# Table of density and density of states near the Fermi level for crystals that contain scandium

Below are 7 crystals that contain scandium with their density and density of states near the Fermi level. All values were calculated with PBE using VASP.

| crystal | structure | density (g/cm³) | DOS within 0.2 eV of the Fermi level (states/eV per atom) |
|---|---|---|---|
| YSc2Al2Sb5 | R3m | 5.41 | 0.4 |
| CaScSiH | P-6m2 | 2.46 | 0.1 |
| ScCo3B2 | P6/mmm | 6.58 | 0.6 |
| KScNb2O6 | Amm2 | 4.60 | 0.3 |
| Sc2CuPbO6 | P-6m2 | 5.88 | 0.3 |
| Sc2AlGaSb4 | P4/mmm | 5.49 | 0.5 |
| YSc2Al2P5 | R3m | 3.47 | 0.2 |

Of all entries, ScCo3B2 has the highest density, at 6.58 g/cm³, and CaScSiH the lowest, at 2.46 g/cm³. Where the density of states near the Fermi level is higher, the density is mostly higher too. An exception: YSc2Al2Sb5, with density of states near the Fermi level 0.4 states/eV per atom, has a density of 5.41 g/cm³, while Sc2CuPbO6, with density of states near the Fermi level 0.3 states/eV per atom, has 5.88 g/cm³. So YSc2Al2Sb5 has the higher density of states near the Fermi level, but its density is lower.